Computed volume per atom, lattice parameter c, density and formation energy across crystals of space group Pmm2 that contain sulfur

So far, 12 crystals of space group Pmm2 that contain sulfur have been calculated with LDA in SIESTA, and their volume per atom, lattice parameter c, density and formation energy are listed in the table.

| crystal | volume per atom (Å³) | c (Å) | density (g/cm³) | formation energy (eV/atom) |
|---|---|---|---|---|
| VReMo2S8 | 16.197 | 5.4005 | 5.9 | −1.054 |
| V2WMoS8 | 16.358 | 5.4183 | 5.4 | −1.122 |
| VW2MoS8 | 16.614 | 5.4240 | 6.4 | −1.149 |
| TaNbW2S8 | 17.525 | 5.5485 | 7.1 | −1.212 |
| TaW2SnS8 | 18.384 | 5.7157 | 7.0 | −0.832 |
| Mg2ZnHgTe3S | 28.830 | 5.9981 | 5.3 | −0.617 |
| Mg2Zn2Te3S | 27.563 | 6.0015 | 4.5 | −0.658 |
| Mg3CdTe2SeS | 28.436 | 6.0311 | 4.0 | −0.922 |
| Mg2Hg2Te3S | 30.448 | 6.0450 | 5.9 | −0.572 |
| KGaSO | 19.672 | 6.4948 | 3.3 | −1.434 |
| PdPtTeS | 21.640 | 6.5435 | 8.8 | −0.225 |
| WMoSn2S8 | 19.123 | 6.6344 | 5.6 | −0.573 |

For lattice parameter c, the range runs from 5.4005 Å for VReMo2S8 up to 6.6344 Å for WMoSn2S8. Where the volume per atom is larger, the lattice parameter c is usually larger too. For Mg2ZnHgTe3S and WMoSn2S8, things go the other way: Mg2ZnHgTe3S leads in volume per atom with 28.830 Å³ against 19.123 Å³, but its lattice parameter c is smaller, at 5.9981 Å compared with 6.6344 Å.